This section collects change in volume per atom and distance to the site's neighbours for 10 point defects in crystals that contain zinc. All values are my own r2SCAN results from the unnamed code.

| crystal | crystal structure | defect | change in volume (%) | mean distance to neighbours (Å) |
|---|---|---|---|---|
| ZnS | R3m | 20% C | -4.00 | 2.31 |
| Zn2CdSe3 | P3m1 | Cu-doped, cell of 36 atoms | -2.03 | 2.39 |
| Zn2Sn2SbAs3 | C2 | Au-doped, cell of 32 atoms | 0.42 | 2.56 |
| ZnGeP2 | I-42d | Si-doped, cell of 32 atoms | 0.43 | 2.38 |
| TiZnIr2 | Heusler | 7.69% W | 0.45 | 2.63 |
| ZnCdSn2As4 | I-4 | Al-doped, cell of 40 atoms | 0.90 | 2.49 |
| Mg2Zn5O7 | R3m | Ag-doped, cell of 42 atoms | 1.38 | 2.21 |
| NaZnAs | P4/nmm | Ga-doped, cell of 24 atoms | 2.03 | 2.59 |
| MgZn6CdO8 | Cm | F-doped, cell of 32 atoms | 2.04 | 2.22 |
| ZnGaNO | Pca2_1 | Se-doped, cell of 32 atoms | 5.67 | 2.37 |

The distance to the site's neighbours ranges from 2.21 Å for Ag-doped Mg2Zn5O7 to 2.63 Å for TiZnIr2 with 7.69% W. Sorting by distance to the site's neighbours does not bring the change in volume per atom into any clear order. Taking only the 3 crystals that contain oxygen, the mean distance to the site's neighbours is 2.27 Å, compared with 2.48 Å for all other entries.